The formation energy and minimum direct gap of crystals that contain oxygen

In this section we turn to 8 crystals that contain oxygen, whose formation energy and minimum direct gap were calculated with PBE+D3(BJ) using GPAW 26.7.0 and are set out in the table below. The mean atomic mass is listed alongside the calculated values, although it follows simply from the composition given by the formula.

<table>
<tr><th>crystal</th><th>formation energy (eV/atom)</th><th>minimum direct gap (eV)</th><th>mean atomic mass (u)</th></tr>
<tr><td>Bi4TeSe4O (Cm)</td><td>−0.431</td><td>0.317</td><td>129.5</td></tr>
<tr><td>ZrGe2SnO8 (Pmm2)</td><td>−1.923</td><td>0.865</td><td>40.3</td></tr>
<tr><td>SrGeCO (P3m1)</td><td>−0.768</td><td>1.446</td><td>47.1</td></tr>
<tr><td>MgSnO2 (Pmm2)</td><td>−1.792</td><td>1.479</td><td>43.8</td></tr>
<tr><td>SnO2 (P6_3mc)</td><td>−1.572</td><td>1.684</td><td>50.2</td></tr>
<tr><td>VOF3 (P4_1)</td><td>−2.549</td><td>3.054</td><td>24.8</td></tr>
<tr><td>ScAlO3 (P3m1)</td><td>−3.152</td><td>3.573</td><td>24.0</td></tr>
<tr><td>YIO (P4/nmm)</td><td>−2.972</td><td>3.667</td><td>77.3</td></tr>
</table>

Comparing the minimum direct gap with the formation energy, one finds that a larger minimum direct gap goes with a lower formation energy in most of the table. The tendency does not hold everywhere. Compared with ZrGe2SnO8, SnO2 has the larger minimum direct gap (1.684 eV against 0.865 eV) but a formation energy that is higher, −1.572 eV/atom against −1.923 eV/atom.